Table of formation energies for crystals of space group P3m1 that contain nitrogen

For this table I ran GPAW 26.7.0 with r2SCAN on 12 crystals of space group P3m1 that contain nitrogen and took their formation energies from the output. Keep in mind that the mean atomic mass is not a computed result. It is fixed by the composition.

| crystal | formation energy (eV/atom) | mean atomic mass (u) |
|---|---|---|
| In3As2N | −0.073 | 84.7 |
| TaNb5N6 | −0.926 | 60.8 |
| TaVCN | −0.741 | 64.5 |
| HfNb2Mo3N6 | −0.838 | 61.3 |
| Ta2W4CN5 | −0.439 | 98.3 |
| HfNb5CN5 | −1.197 | 60.4 |
| YInN2 | −0.954 | 57.9 |
| Zr3WMo2N6 | −0.885 | 61.1 |
| AlIn2P2N | −0.280 | 55.4 |
| In3Sb2N | 0.157 | 100.3 |
| In3P2N | −0.120 | 70.1 |
| ScGaN2 | −1.188 | 35.7 |

As far as I can see, mean atomic mass and formation energy tend to rise together here. One case that goes against this is Zr3WMo2N6 and AlIn2P2N: Zr3WMo2N6 has the higher mean atomic mass of the two (61.1 u against 55.4 u), yet its formation energy of −0.885 eV/atom is lower than the −0.280 eV/atom of AlIn2P2N. I get the highest formation energy for In3Sb2N (0.157 eV/atom) and the lowest formation energy for HfNb5CN5 (−1.197 eV/atom).